Calculated change in volume per atom and distance to the site's neighbours for point defects in crystals that contain selenium

The change in volume per atom and distance to the site's neighbours of 10 point defects in crystals that contain selenium were computed at the rVV10 level with the unnamed plane-wave code. The table below collects the results.

```
crystal,crystal structure,defect,change in volume (%),mean distance to neighbours (Å)
InSe,P6_3/mmc,25% Re,-9.0,2.491
SnSe2,CdI2 type,"Be-doped, cell of 27 atoms",-5.1,2.579
GeSe,Pnma,"Re-doped, cell of 32 atoms",-3.1,2.539
WMo3Te6Se2,Imm2,"As-doped, cell of 24 atoms",-0.8,2.578
NbSe2,P6_3/mmc,"Cl-doped, cell of 24 atoms",-0.2,2.644
ZrSe3,P2_1/m,8.33% Bi,-0.2,3.128
MoTeSe,P-6m2,"Bi-doped, cell of 24 atoms",0.1,2.919
SiSe2,Ibam,"In-doped, cell of 48 atoms",0.6,2.628
In2SeS,R3m,"As-doped, cell of 32 atoms",0.7,2.636
GaTlSeS,P-6m2,12.5% Pb,2.8,2.998
```

As a tendency, the distance to the site's neighbours was larger for crystals with a larger change in volume per atom. Against this tendency, the distance to the site's neighbours of As-doped In2SeS (2.636 Å) was smaller than that of ZrSe3 with 8.33% Bi (3.128 Å), even though its change in volume per atom was larger (0.7 % against -0.2 %). GaTlSeS with 12.5% Pb had the largest change in volume per atom in the table (2.8 %), and InSe with 25% Re had the smallest change in volume per atom (-9.0 %).